We calculated the basal-plane lattice thermal conductivity at 300 K, density and mean nearest-neighbour distance of 15 crystals that contain oxygen using PET-OMAD-S as implemented in UPET 0.3.1. The table below collects the values.

| crystal | basal-plane lattice thermal conductivity at 300 K (W/(m K)) | density (g/cm³) | mean nearest-neighbour distance (Å) |
|---|---|---|---|
| KBe2BO3F2 (R32) | 3.73 | 2.38 | 1.599 |
| GeO2 (P3_121) | 5.26 | 4.26 | 1.752 |
| ScVO4 (I4_1/a) | 5.63 | 4.31 | 1.804 |
| MgSnB2O6 (R-3) | 16.07 | 4.50 | 1.523 |
| SrSnB2O6 (R-3) | 6.91 | 4.53 | 1.563 |
| Sr2CaO3 (P-3m1) | 5.77 | 4.65 | 2.488 |
| Mg2ZnO3 (I4/mmm) | 15.90 | 4.72 | 2.106 |
| TiSnO4 (I-4m2) | 8.37 | 5.04 | 1.985 |
| CaSb2O6 (P-31m) | 13.26 | 5.22 | 2.050 |
| Mg2CdO3 (I4/mmm) | 6.63 | 5.33 | 2.114 |
| CdAs2O6 (P-31m) | 11.75 | 5.83 | 1.916 |
| MgCd3O4 (P-4m2) | 12.24 | 5.88 | 2.116 |
| CaWO4 (I4_1/a) | 2.23 | 6.22 | 1.902 |
| ZnCdO2 (P3m1) | 5.27 | 6.28 | 2.043 |
| LuVO4 (I4_1/a) | 1.93 | 7.09 | 1.821 |

The basal-plane lattice thermal conductivity at 300 K ranged from 1.93 W/(m K) for LuVO4 to 16.07 W/(m K) for MgSnB2O6. No clear link between the basal-plane lattice thermal conductivity at 300 K and the mean nearest-neighbour distance emerged from these values. MgSnB2O6 and Mg2ZnO3 had nearly the same basal-plane lattice thermal conductivity at 300 K, 16.07 W/(m K) and 15.90 W/(m K), but clearly different mean nearest-neighbour distances: 1.523 Å and 2.106 Å.